Crystals that contain lead: densities

For 9 crystals that contain lead, we worked out the densities. The method was r2SCAN, and the program was the unnamed code. The table shows the values. The column with the mean atomic mass needs no calculation. The formula is enough to find it.

\begin{tabular}{lrr}
\hline
crystal & mean atomic mass (u) & density (g/cm³) \\
\hline
Pb4Te3Se (Pm-3m) & 161 & 7.966 \\
YPb3 (Cu3Au type) & 178 & 10.275 \\
Sc2ZnPbO6 (P-6m2) & 46 & 6.049 \\
WPb2 (P6\_422) & 199 & 14.976 \\
SiGe3Pb2 (P3m1) & 110 & 6.662 \\
Ti12TlSnPb2 (P-6m2) & 82 & 7.484 \\
Pb6Te3SeS2 (Pmmm) & 147 & 7.825 \\
Pb4TeSe3 (Pm-3m) & 149 & 8.002 \\
V6SnPb (Pm-3) & 79 & 8.580 \\
\hline
\end{tabular}

WPb2 has the highest density in the table, at 14.976 g/cm³. Sc2ZnPbO6 has the lowest density, at 6.049 g/cm³. In most cases, a higher mean atomic mass goes with a higher density. There may be exceptions. Pb6Te3SeS2 does not fit the trend when compared with V6SnPb. It has the higher mean atomic mass of the two (147 u and 79 u). However, its density is lower (7.825 g/cm³ and 8.580 g/cm³). The atoms of Pb6Te3SeS2 are heavier than those of V6SnPb. Still, Pb6Te3SeS2 has the lower density. This is because each atom takes more space, 31.3 Å³ against 15.3 Å³.